Table of densities of states near the Fermi level for crystals that contain iridium

We look at 16 crystals that contain iridium in this table. The densities of states near the Fermi level were calculated with PBEsol, using CP2K 2026.2. The geometry of each crystal was relaxed earlier, using r2SCAN. The column for mean atomic mass needs no calculation. The formula gives it directly.

```
crystal,structure,DOS within 0.2 eV of the Fermi level (states/eV per atom),mean atomic mass (u)
PdIrGe,P4/nmm,0.654,123.76
CoNi2Ir3Si3,P3m1,0.646,93.03
CoIrAsP,Pmm2,0.609,89.26
IrO2,rutile,0.469,74.74
Ti3In3Ir2,P-62m,0.428,109.06
Al4CuIr,P4/mmm,0.419,60.62
LaIr3B2,P6/mmm,0.410,122.86
Al3Ir,R-3m,0.389,68.29
TiVIrMo,F-43m,0.384,96.74
Sc3Al3Ga2Ir,P-62m,0.364,60.83
NbIr3,P6_3/mmc,0.345,167.39
Al6Cu2Ir,P2/m,0.336,53.47
Ni3IrSi4,Pm,0.273,60.08
BaIr2B2,I4/mmm,0.246,108.68
NiIrSi4,R-3m,0.220,60.54
PtIrGe2,Pmn2_1,0.151,133.14
```

PdIrGe has the highest density of states near the Fermi level in the table, at 0.654 states/eV per atom. PtIrGe2 has the lowest density of states near the Fermi level, at 0.151 states/eV per atom. The density of states near the Fermi level and the mean atomic mass do not follow each other in any clear way in this set.